The table below lists the elastic constant C13, bulk modulus and elastic constant C44 I have calculated so far for 14 crystals that contain iron, using EAM in LAMMPS.

| crystal | C13 (GPa) | bulk modulus (GPa) | C44 (GPa) |
|---|---|---|---|
| Fe5Pd (P-3m1) | 67.82 | 121 | 37 |
| Fe2Co3Ni3 (R-3m) | 75.38 | 152 | 40 |
| Fe4CoNiPd2 (R3m) | 102.73 | 170 | 44 |
| Fe3PdPt3 (R3) | 162.68 | 225 | 48 |
| Fe2CoNi2Pt3 (R3m) | 117.76 | 176 | 51 |
| FeCoNi2 (R-3m) | 83.49 | 160 | 54 |
| Fe4Ni (R-3m) | 87.26 | 162 | 58 |
| Fe5Cu3 (I4/mmm) | 111.61 | 120 | 73 |
| Fe2NiPd (P4/mmm) | 132.99 | 147 | 78 |
| FePd (P4/mmm) | 156.83 | 175 | 85 |
| Fe2Ni3Pt3 (P-4m2) | 177.37 | 195 | 86 |
| Fe2NiCu (P4/mmm) | 121.90 | 132 | 87 |
| Fe3Pd4Pt (P4/mmm) | 164.03 | 186 | 91 |
| Fe5Co4Pd (P4/m) | 168.35 | 186 | 121 |

I see a general tendency for a higher elastic constant C13 to go with a higher elastic constant C44. I note an exception in Fe3PdPt3 compared with Fe5Cu3: its elastic constant C13 is higher (162.68 GPa versus 111.61 GPa), while its elastic constant C44 is lower (48 GPa versus 73 GPa). The elastic constant C13 of Fe3PdPt3, 162.68 GPa, is close to that of Fe3Pd4Pt, 164.03 GPa. The elastic constant C44 is not, since I get 48 GPa and 91 GPa.